Calculated distance to the site's neighbours and density of states near the Fermi level of point defects in crystals that contain tantalum

17 point defects in crystals that contain tantalum are listed below with their distance to the site's neighbours and density of states near the Fermi level. All values were calculated with PBEsol in GPAW 26.7.0.

```
crystal  crystal structure                                           defect  mean distance to neighbours (Å)  DOS within 0.4 eV of the Fermi level (states/eV per atom)
Ta8N5               P4/mmm                                         6.25% Sb                            2.296                                                        0.5
TaCo2Ru             P4/mmm                                           25% Pd                            2.632                                                        1.0
Ta2NbN3                 P3                                           25% Sb                            2.349                                                        0.3
TaNbC                 P2/m  12.5% Cl, +1% biaxial strain in the (001) plane                            2.361                                                        0.4
TaNbAsP               Imm2                                           20% Si                            2.577                                                        0.3
TaWSeS3                  –                                    25% Br, sheet                            2.624                                                        0.4
TaSi2               P6_222                                         16.7% Hf                            2.718                                                        0.3
ZrTaAlC              P-6m2                                           25% Hf                            2.238                                                        0.3
ZrTa5C6              P-3m1                                          16.7% B                            2.265                                                        0.3
TiTaC2                R-3m                                          12.5% S                            2.377                                                        0.3
TiTaW2                Pmmm                       Hf-doped, cell of 32 atoms                            2.789                                                        1.1
TaNi2               I4/mmm                                           20% Ti                            2.557                                                        0.5
TaB2                P6/mmm                       Ti-doped, cell of 24 atoms                            2.400                                                        0.3
TaGa3               I4/mmm                       Al-doped, cell of 36 atoms                            2.809                                                        0.2
TaTeF2              P4/mmm                       Br-doped, cell of 32 atoms                            2.684                                                        0.6
TiTaSi4               F222                                           25% Zr                            2.725                                                        0.3
Ta3Au                Pm-3n                                           25% Zn                            2.794                                                        0.8
```

Of all entries, Al-doped TaGa3 shows the largest distance to the site's neighbours (2.809 Å) and ZrTaAlC with 25% Hf the smallest distance to the site's neighbours (2.238 Å). Across these crystals, the distance to the site's neighbours does not follow the density of states near the Fermi level in any clear way. The mean distance to the site's neighbours is 2.310 Å among the 4 crystals that contain carbon and 2.612 Å among the others.